This entry holds the mean nearest-neighbour distance and lattice parameter b of 11 crystals of space group P1 that contain nitrogen, as calculated with MACE-MPA-0 in MACE.

| crystal | mean nearest-neighbour distance (Å) | b (Å) |
|---|---|---|
| SiGe2CN4O2 | 1.591 | 5.23 |
| Al2Ga2AsPN2 | 2.058 | 6.08 |
| ZrHf2Ge3N8 | 1.901 | 5.92 |
| YSc2AlN4 | 2.114 | 6.46 |
| Si3GeN4O2 | 1.691 | 5.34 |
| Zn4SiGe3N8 | 1.888 | 5.47 |
| SiGe3Sn4N8 | 1.897 | 6.35 |
| GaIn5As4N2 | 2.283 | 6.93 |
| SiGe3N4O2 | 1.745 | 5.47 |
| ZrHf2Sn3N8 | 2.054 | 6.62 |
| Sc2AlIn3N6 | 2.032 | 6.03 |

Crystals with a larger mean nearest-neighbour distance tend to have a larger lattice parameter b as well, though not in every case. Compare Sc2AlIn3N6 and SiGe3Sn4N8: mean nearest-neighbour distance 2.032 Å and 1.897 Å, lattice parameter b 6.03 Å and 6.35 Å. Here the crystal with the larger mean nearest-neighbour distance has the smaller lattice parameter b, against the trend. The largest mean nearest-neighbour distance in the table belongs to GaIn5As4N2 (2.283 Å), the smallest to SiGe2CN4O2 (1.591 Å).

Some of these crystals exist only on paper, and calculations of this kind cannot show whether all of them can be made.